Calculations with optB88-vdW in SIESTA were performed for 6 crystals of space group P4_2/mnm that contain oxygen, and the resulting density and lattice parameter a are collected in the table below. Unlike the other columns, the mean atomic mass was not calculated but derived from the formula.

| crystal | density (g/cm³) | mean atomic mass (u) | a (Å) |
|---|---|---|---|
| CdO | 6.1 | 64.2 | 6.15 |
| ZrO2 | 5.2 | 41.1 | 4.89 |
| SnO2 | 6.4 | 50.2 | 4.85 |
| TiO2 | 4.2 | 26.6 | 4.63 |
| SiO2 | 4.1 | 20.0 | 4.23 |
| GeO2 | 5.8 | 34.9 | 4.49 |

For most entries, a larger lattice parameter a is accompanied by a higher mean atomic mass. An exception is found in ZrO2 and SnO2: ZrO2 has the larger lattice parameter a of the two (4.89 Å against 4.85 Å), yet its mean atomic mass is lower than that of SnO2 (41.1 u against 50.2 u). Along SiO2 4.23 Å, GeO2 4.49 Å, SnO2 4.85 Å, where only one element moves down its group, each step is accompanied by a rise in the lattice parameter a.